Crystals of three elements: band gaps

Calculations with PW91 in ABINIT gave the band gaps shown here. The set covers 16 crystals of three elements. Before these calculations, the geometries were relaxed with PBEsol. Mean atomic mass comes from the formula, not from the calculations.

```
crystal          band gap (eV)  mean atomic mass (u)
LiTaO3 (R-3)               4.5                  47.2
Li7NbO6 (R3)               3.8                  17.0
Hf3TiO8 (I-42m)            3.4                  59.3
AlInO3 (R3c)               2.5                  38.0
SnC2O6 (C222)              2.4                  26.5
Cd2PbSe3 (Imm2)            1.5                 111.5
Ag2GeO2 (C2/c)             1.2                  64.1
InAlN2 (P3m1)              1.0                  42.5
K5CuSe3 (P-62m)            0.7                  55.1
Sc2GeTe4 (Cccm)            0.2                  96.1
ZrTaC2 (P-3m1)             0.0                  74.0
Si2GeC2 (R3m)              0.0                  30.6
Sc2GeTe4 (Cmme)            0.0                  96.1
NiAsO3 (R3c)               0.0                  36.3
TaWMo2 (F-43m)             0.0                 139.2
MnCuO2 (C2/m)              0.0                  37.6
```

The 8 crystals that contain oxygen have a mean band gap of 2.2 eV. The rest average 0.4 eV. Plotted against the band gap, the mean atomic mass shows no clear pattern.

Measured band gaps are usually larger than those calculated with PW91.